# Crystals of space group Amm2: volume per atom and density

We ran PBEsol calculations in VASP 6.6.1 on 8 crystals of space group Amm2, and the table shows the resulting volume per atom and density. The mean atomic mass is included for reference and is fixed by the formula, not by any calculation.

| crystal | volume per atom (Å³) | density (g/cm³) | mean atomic mass (u) |
|---|---|---|---|
| Ba2SrTi3O9 | 12.39 | 5.81 | 43.3 |
| ZrTi7N4 | 12.52 | 5.33 | 40.2 |
| NiPd5Ge3 | 14.24 | 10.48 | 89.9 |
| ZrTeO5 | 14.47 | 4.90 | 42.7 |
| AgAu2Pd3 | 15.68 | 14.49 | 136.8 |
| Y2GaRe4GeC2 | 15.83 | 11.43 | 108.9 |
| Mg3ZnSeS3 | 17.69 | 3.68 | 39.2 |
| In4Ag3Au2Sn | 20.48 | 10.51 | 129.6 |

AgAu2Pd3 shows the highest density in this set, 14.49 g/cm³, and Mg3ZnSeS3 the lowest, 3.68 g/cm³. As a rule of thumb for this table, a higher density goes along with a higher mean atomic mass, though not in every case.

ZrTi7N4 and ZrTeO5 break the pattern: ZrTi7N4 has the higher density of the two (5.33 g/cm³ versus 4.90 g/cm³), and still its mean atomic mass (40.2 u) is lower than that of ZrTeO5 (42.7 u). The atoms of ZrTeO5 weigh more on average than those of ZrTi7N4, yet ZrTeO5 is less dense. This is because each atom occupies 14.47 Å³, against 12.52 Å³ in ZrTi7N4, and density is mean atomic mass over volume per atom. Although the density of NiPd5Ge3 (10.48 g/cm³) is almost equal to that of In4Ag3Au2Sn (10.51 g/cm³), the two crystals differ markedly in mean atomic mass: 89.9 u against 129.6 u. It should be kept in mind that some of these crystals exist only on paper, and calculations like these cannot show whether they can be made.